Summary of elastic constant C33, mean nearest-neighbour distance, elastic constant C44 and bulk modulus across crystals that contain magnesium

The table below gives the elastic constant C33, mean nearest-neighbour distance, elastic constant C44 and bulk modulus of 13 crystals that contain magnesium, all calculated with SevenNet-l3i5 in SevenNet.

| crystal | C33 (GPa) | mean nearest-neighbour distance (Å) | C44 (GPa) | bulk modulus (GPa) |
|---|---|---|---|---|
| Mg3ZnO4 (R-3m) | 283.29 | 2.13 | 68 | 146.90 |
| Mg6TeSO12 (R-3) | 216.47 | 1.89 | 66 | 138.19 |
| Mg3SO2 (P-3m1) | 218.63 | 2.28 | 58 | 121.28 |
| MgBi2O6 (P4_2/mnm) | 241.18 | 2.11 | 50 | 112.77 |
| MgSiN2 (P3m1) | 271.23 | 1.79 | 47 | 160.13 |
| Mg2ZrSnO6 (P4/mmm) | 286.38 | 2.20 | 44 | 158.68 |
| MgZn3Si4N8 (R-3m) | 426.46 | 2.00 | 27 | 246.38 |
| Mg3CuS4 (P-6m2) | 94.57 | 2.45 | 23 | 61.18 |
| Mg5ZnSe6 (R3) | 75.22 | 2.55 | 16 | 46.18 |
| MgZnTe2 (P3m1) | 68.61 | 2.73 | 13 | 37.65 |
| Mg3In2O5F2 (I4/mmm) | 165.74 | 2.08 | 9 | 121.96 |
| RbMg2BO3F2 (R32) | 19.28 | 1.79 | 9 | 26.26 |
| MgAu4Ge (P-6m2) | 116.02 | 2.73 | 2 | 99.16 |

In most cases a higher bulk modulus goes with a higher elastic constant C33, although there are exceptions. Mg6TeSO12 goes against this: its bulk modulus is higher than that of MgBi2O6 (138.19 GPa against 112.77 GPa), yet its elastic constant C33 is lower (216.47 GPa against 241.18 GPa). MgZn3Si4N8 has the highest bulk modulus in the table, at 246.38 GPa, and RbMg2BO3F2 the lowest, at 26.26 GPa.